### Calculated mean nearest-neighbour distance, effective hole mass and Young's modulus for crystals that contain barium

Below are calculated values of the mean nearest-neighbour distance, effective hole mass and Young's modulus for 9 crystals that contain barium, obtained with r2SCAN in VASP 6.6.1.

\begin{tabular}{lrrr}
\hline
crystal & mean nearest-neighbour distance (Å) & hole mass (mₑ) & Young's modulus (GPa) \\
\hline
BaPbO2 (P4/mmm) & 2.68 & 0.21 & 109.25 \\
BaTaNO2 (P4/mmm) & 2.22 & 0.31 & 335.55 \\
BaTe (rock salt) & 3.54 & 0.43 & 45.20 \\
Ba5Se4S (Immm) & 3.28 & 0.55 & 58.81 \\
BaS (rock salt) & 3.23 & 0.63 & 65.94 \\
Ba2BiAsO6 (Fm-3m) & 2.13 & 0.72 & 183.58 \\
BaTiO3 (cubic perovskite) & 2.16 & 1.19 & 292.98 \\
Ba2ZrTiO6 (P4/mmm) & 2.19 & 1.35 & 270.56 \\
Ba2GaOsO6 (Fm-3m) & 2.16 & 1.87 & 233.26 \\
\hline
\end{tabular}

BaTaNO2 stands out with the highest Young's modulus, 335.55 GPa, whereas the lowest value, 45.20 GPa, is found for BaTe. The Young's modulus tends to run against the mean nearest-neighbour distance, being lower for most crystals whose mean nearest-neighbour distance is larger. BaTaNO2 and Ba2BiAsO6 go against this tendency: with a mean nearest-neighbour distance of 2.22 Å, BaTaNO2 exceeds Ba2BiAsO6 (2.13 Å) in this respect, yet its Young's modulus, 335.55 GPa, is higher than that of Ba2BiAsO6, 183.58 GPa. Averaged over the 6 crystals that contain oxygen, the Young's modulus is 237.53 GPa, whereas the remaining crystals average 56.65 GPa.